## Computed minimum direct gaps for crystals that contain chlorine

The following table contains the minimum direct gaps of 9 crystals that contain chlorine. These values were obtained by calculation with WC, run in PySCF. Prior to these calculations, PBE had been used to relax the crystal structures. The mean atomic mass given in the table was not a result of the calculations but followed from the chemical formula.

```
crystal             structure  minimum direct gap (eV)  mean atomic mass (u)
Cs2Cd2I3Cl3             P-4m2                     0.55                  97.8
RbSnCl3      cubic perovskite                     0.79                  62.1
Tl2Cd2I3Cl3             P-4m2                     1.41                 112.1
Cs2PbCl6                Fm-3m                     1.44                  76.2
CsPbCl3      cubic perovskite                     1.97                  89.3
RbCdCl3      cubic perovskite                     2.01                  60.8
CsKSnCl6                F-43m                     2.46                  55.9
Cs2HfCl6                Fm-3m                     4.21                  73.0
LiCl                NiAs type                     6.00                  21.2
```

The minimum direct gap ranged from 0.55 eV for Cs2Cd2I3Cl3 to 6.00 eV for LiCl. Crystals with a larger minimum direct gap tended to have a lower mean atomic mass. One exception was CsPbCl3, whose minimum direct gap of 1.97 eV was larger than the 0.79 eV of RbSnCl3, while its mean atomic mass, 89.3 u, was higher than that of RbSnCl3, 62.1 u.